This table lists the minimum direct gap, density and lattice parameter a of 9 crystals of space group F-43m, calculated with MS2 in GPAW 26.7.0.

| crystal | minimum direct gap (eV) | density (g/cm³) | a (Å) |
|---|---|---|---|
| TiMnIrGe | 1.1 | 11.52 | 5.96 |
| HfMnIrGe | 0.4 | 14.30 | 6.14 |
| ZrMnIrGe | 1.0 | 11.60 | 6.17 |
| LiHfAlPd | 1.3 | 8.56 | 6.28 |
| LiZrAlPd | 1.1 | 6.08 | 6.33 |
| SiGeO4 | 4.5 | 2.38 | 7.72 |
| TiSiO4 | 4.7 | 1.86 | 7.93 |
| HfSiO4 | 5.1 | 3.22 | 8.24 |
| ZrSiO4 | 5.2 | 2.17 | 8.25 |

Among these, HfMnIrGe has the highest density (14.30 g/cm³) and TiSiO4 has the lowest density (1.86 g/cm³). In most cases, the crystals with a higher density show a smaller minimum direct gap. LiHfAlPd and LiZrAlPd go against the trend. With 8.56 g/cm³ against 6.08 g/cm³, LiHfAlPd has the higher density, yet its minimum direct gap of 1.3 eV is larger than the 1.1 eV of LiZrAlPd. The mean density is 12.47 g/cm³ across the 3 crystals that contain iridium, compared with 4.04 g/cm³ across the others.

Calculations like these don't show whether all of these crystals can actually be made, and some of them exist only on paper.